For 8 crystals of space group P3m1, the formation energies given below were obtained from rev-vdW-DF2 calculations performed with Quantum ESPRESSO 7.5. Only the mean atomic mass is taken directly from the formula rather than from the calculations.

| crystal | mean atomic mass (u) | formation energy (eV/atom) |
|---|---|---|
| Ti2Te3S | 85.10 | −0.79 |
| Ge2PbC3 | 64.75 | 0.89 |
| Al3B3SbN5 | 25.43 | −0.17 |
| Al3B3AsN5 | 21.53 | −0.27 |
| HfMoTeSe3 | 106.49 | −0.72 |
| GaGeBi3Te7 | 138.54 | −0.18 |
| Al3B3PN5 | 17.87 | −0.39 |
| Re2W2Se7S | 110.41 | −0.38 |

The formation energy ranges from −0.79 eV/atom for Ti2Te3S to 0.89 eV/atom for Ge2PbC3. A comparison of the mean atomic mass with the formation energy reveals no clear trend for the crystals listed.

For the 3 crystals that contain tellurium, the mean formation energy amounts to −0.56 eV/atom. The remaining crystals average −0.06 eV/atom. Replacing one element by the next member of its group raises the formation energy each time: Al3B3PN5 −0.39 eV/atom, Al3B3AsN5 −0.27 eV/atom, Al3B3SbN5 −0.17 eV/atom.